Crystals of space group P-4m2 that contain palladium: lattice parameter a and net spin moment per atom

The lattice parameter a and net spin moment per atom shown here were obtained from PBE calculations in VASP for 9 crystals of space group P-4m2 that contain palladium.

```
crystal     a (Å)  net moment per atom (μB)
FeNi3PdPt3  3.784                      0.80
MnFeNi4Pd2  3.684                      1.24
Fe3Pd3Pt2   3.850                      1.34
Fe2Co3Pd3   3.744                      1.50
MnCoCu3Pd3  3.800                      0.82
MnFeNi3Pd3  3.732                      1.21
Fe2Pd3Pt3   3.897                      1.08
Mn2Ni3Pd3   3.751                      1.25
FeNi3Pd3Pt  3.751                      0.80
```

The lattice parameter a and the net spin moment per atom did not appear to be related in any clear way.